# Results for films that contain chromium: mean nearest-neighbour distance and surface energy

Using UPET at the PET-OMat-S level, we calculated the mean nearest-neighbour distance and surface energy of 13 films that contain chromium. The table summarizes the results.

| crystal | crystal structure | film | mean nearest-neighbour distance (Å) | surface energy (J/m²) |
|---|---|---|---|---|
| Zr4CrN5(010) | Immm | 9.0 Å | 2.18 | 0.988 |
| CrMoN2(10-10) | P6_3/mmc | 9.6 Å | 2.03 | 1.760 |
| CrCoSi2(001) | P2_1 | 13.6 Å | 2.32 | 2.104 |
| Ti2CrN3(010) | Immm | 8.3 Å | 2.04 | 0.850 |
| Cr2AsP(100) | Pmn2_1 | 7.8 Å | 2.32 | 1.653 |
| Cr3Te4(001) | C2/m | 18.4 Å | 2.70 | 0.774 |
| Ti4CrFe2Ni(11-20) | R3m | 8.5 Å | 2.46 | 2.114 |
| CrMo2(110) | I4/mmm | 8.7 Å | 2.52 | 2.756 |
| MnCrSe2(10-10) | P-3m1 | 6.6 Å | 2.60 | 0.390 |
| Sr2CrO4(001) | I4/mmm | 19.1 Å | 2.11 | 0.521 |
| Cr2AlC(11-20) | P6_3/mmc | 4.3 Å | 2.09 | 2.623 |
| TiCrC2(11-20) | R-3m | 7.3 Å | 1.99 | 2.514 |
| Ti2CrSi6(001) | C222 | 6.4 Å | 2.51 | 1.684 |

The data give no clear link between the surface energy and the mean nearest-neighbour distance. With 2.70 Å, Cr3Te4(001) shows the largest mean nearest-neighbour distance. TiCrC2(11-20) shows the smallest, with 1.99 Å.